Calculated band gap and formation energy of crystals of space group P-43m that contain sulfur

Calculated values of band gap and formation energy follow for 14 crystals of space group P-43m that contain sulfur. Method: r2SCAN. Program: VASP.

```
crystal   band gap (eV)  formation energy (eV/atom)
Li4SO              3.26                       −1.47
Y4Sb2S3            0.19                       −1.27
CaYCu3S4           1.58                       −0.98
Zn4SeS3            2.41                       −0.94
Zn4Se3S            2.02                       −0.87
Cd4Se3S            1.12                       −0.76
TaCu3S4            2.10                       −0.73
NbCu3S4            1.84                       −0.73
VCu3S4             1.20                       −0.73
NbAg3S4            1.85                       −0.58
Cu3SbS4            0.00                       −0.32
Cu3BiS4            0.00                       −0.29
Hg4Te3S            0.00                       −0.17
Hg4TeS3            0.00                       −0.17
```

- VCu3S4 1.20 eV, NbCu3S4 1.84 eV, TaCu3S4 2.10 eV: with one element going down the group, the band gap increases each time.
- Crystals with a larger band gap mostly have a lower formation energy.
- TaCu3S4 goes against this. Its band gap is larger than that of Y4Sb2S3 (2.10 eV against 0.19 eV), yet its formation energy is higher (−0.73 eV/atom against −1.27 eV/atom).